Table of lattice parameter a, density and maximum zone-centre phonon frequency without LO shift: crystals of space group Fm-3m that contain chlorine

The table lists 6 crystals of space group Fm-3m that contain chlorine with their lattice parameter a, density and maximum zone-centre phonon frequency without LO shift, all calculated with PBE in CP2K 2026.2. Densities calculated with PBE are usually slightly too low, because the volumes come out slightly larger than measured.

```
crystal	a (Å)	density (g/cm³)	max. phonon at Γ, no LO shift (cm⁻¹)
Rb2TeCl6	10.5660	2.88	271
Rb2MoCl6	10.2515	2.96	320
Li6HgCl8	10.5269	2.99	390
Cs2SnCl6	10.7425	3.20	272
Rb2WCl6	10.2100	3.54	336
Cs2AgAsCl6	10.5958	3.69	247
```

No crystal here has a maximum zone-centre phonon frequency without LO shift above that of Li6HgCl8, which is 390 cm⁻¹, and none has one below that of Cs2AgAsCl6, which is 247 cm⁻¹. The lattice parameter a and the maximum zone-centre phonon frequency without LO shift tend to run against each other. A larger lattice parameter a usually comes with a lower maximum zone-centre phonon frequency without LO shift. Compare Li6HgCl8 and Rb2MoCl6: the lattice parameter a is 10.5269 Å for Li6HgCl8 and 10.2515 Å for Rb2MoCl6, while the maximum zone-centre phonon frequency without LO shift is 390 cm⁻¹ and 320 cm⁻¹. So here the larger lattice parameter a goes with the higher maximum zone-centre phonon frequency without LO shift.